Films with (010) faces that contain germanium and their computed density of states near the Fermi level and work function

The table lists density of states near the Fermi level and work function for 10 films with (010) faces that contain germanium. All values were calculated with optB86b-vdW in VASP. The crystal structures were relaxed beforehand with PBEsol.

| crystal | crystal structure | film | DOS within 0.2 eV of the Fermi level (states/eV per atom) | work function (eV) |
|---|---|---|---|---|
| HfPtGe2(010) | Pmn2_1 | 11.5 Å | 0.539 | 4.0 |
| TiGe2(010) | Immm | 7.0 Å | 0.646 | 4.4 |
| TaWSi3Ge(010) | Amm2 | 9.2 Å | 0.550 | 4.5 |
| W3Si5Ge(010) | Fmm2 | 13.7 Å | 0.473 | 4.6 |
| Ni2SiGe(010) | Pmc2_1 | 5.6 Å | 0.613 | 4.6 |
| Nb2GeS(010) | Imm2 | 6.9 Å | 0.500 | 4.6 |
| NiPdGe2(010) | Pmn2_1 | 5.6 Å | 0.663 | 4.7 |
| PtGe2(010) | Pnnm | 6.2 Å | 0.531 | 4.8 |
| CoNiSiGe(010) | Pmn2_1 | 10.5 Å | 0.674 | 4.8 |
| PtIrSiGe(010) | Pmc2_1 | 18.2 Å | 0.189 | 5.0 |

CoNiSiGe(010) has the highest density of states near the Fermi level in the table, at 0.674 states/eV per atom. PtIrSiGe(010) has the lowest, at 0.189 states/eV per atom. Knowing the work function of a crystal here says little about its density of states near the Fermi level. For the 3 crystals that contain platinum, the mean density of states near the Fermi level is 0.420 states/eV per atom. For the rest it is 0.588 states/eV per atom.